Crystals of space group R3m: minimum optical phonon frequencies

These are calculated values, not measured ones: minimum optical phonon frequencies for 15 crystals of space group R3m, computed with PET-OMat-S+D3(BJ) using UPET. The calculations do not produce the mean atomic mass. It is taken from the formula.

```
crystal	min. optical phonon at Γ (cm⁻¹)	mean atomic mass (u)
SnPbAs2	22.55	118.9
MnBiSbTe4	33.24	128.0
GeSnAs2	35.11	85.3
SiGeSn2	40.91	84.5
Mg2PBr	47.08	39.9
InSbTe2S	47.83	104.8
YBiSe2S	51.97	97.6
Ga2TeS	53.79	74.8
KLaBrN	69.95	68.0
Lu2O3	76.65	79.6
YScIn2N4	88.32	52.4
ZnSnN2	92.41	53.0
ZnGeN2	120.49	41.5
TiSiC2	145.93	25.0
ZnSiN2	171.09	30.4
```

Of all entries, ZnSiN2 has the highest minimum optical phonon frequency (171.09 cm⁻¹), while the minimum optical phonon frequency of SnPbAs2 is lowest (22.55 cm⁻¹). There is a tendency for the mean atomic mass to be lower where the minimum optical phonon frequency is higher. An exception to this is Lu2O3 compared with Mg2PBr. Its minimum optical phonon frequency is higher (76.65 cm⁻¹ against 47.08 cm⁻¹), and still its mean atomic mass (79.6 u) is higher than that of Mg2PBr (39.9 u).